# Computed effective electron mass and band gap for crystals that contain calcium

The table below gives effective electron mass and band gap for 21 crystals that contain calcium. All values were obtained from PBE calculations carried out in VASP. Relaxation of the crystal structures had been carried out earlier, with PBEsol.

```
crystal      structure  electron mass (mₑ)  band gap (eV)
SrCaMg2O8          P-1                1.69          3.093
CaZr2SnO6       P4/mmm                0.71          2.700
CaZrAl2O6       P4/mmm                0.61          1.804
Ca2LaTaO6         Pmm2                0.60          2.352
Ca4BrClF6           Pm                0.58          5.173
SrCaO2            Pnma                0.58          3.233
Ba2Ca3As2O2     I4/mmm                0.56          1.150
CaZr2PbO6         P4mm                0.50          2.947
CsRbCa2I6       P4/mmm                0.49          3.674
BaCaMg4P4         P2/m                0.37          1.224
Ca2ZrSnO6       P4/mmm                0.33          2.939
CaMgZnO3          P3m1                0.31          1.957
BaCaMg4Sb4        P2/m                0.29          0.721
Ca2In2O5          Pmm2                0.28          1.345
Ca4SbPO           I4mm                0.25          1.111
Ca4SbAsO          I4mm                0.24          1.071
Ca2In2O5          C2/c                0.23          1.141
SrCaSn2O6       P4/mmm                0.21          1.606
Ca4BiSbO          I4mm                0.21          0.829
CaIn2Se4          Aem2                0.20          1.421
BaCaMg4Bi4        P2/m                0.05          0.448
```

The largest effective electron mass in the table belongs to SrCaMg2O8 (1.69 mₑ), and the smallest to BaCaMg4Bi4 (0.05 mₑ). As a rule, though not without exceptions, the crystals with the larger band gaps also show the larger effective electron masses. Compared with BaCaMg4Sb4, CaIn2Se4 has a larger band gap (1.421 eV versus 0.721 eV) but an effective electron mass that is smaller (0.20 mₑ versus 0.29 mₑ), contrary to the general tendency. Averaged over the 3 crystals that contain strontium, the effective electron mass is 0.83 mₑ. For the remaining crystals, the average is 0.38 mₑ. With PBE, calculated band gaps usually fall below the measured values. Whether each of these crystals can actually be made is not shown by such calculations. Some of them are known only on paper.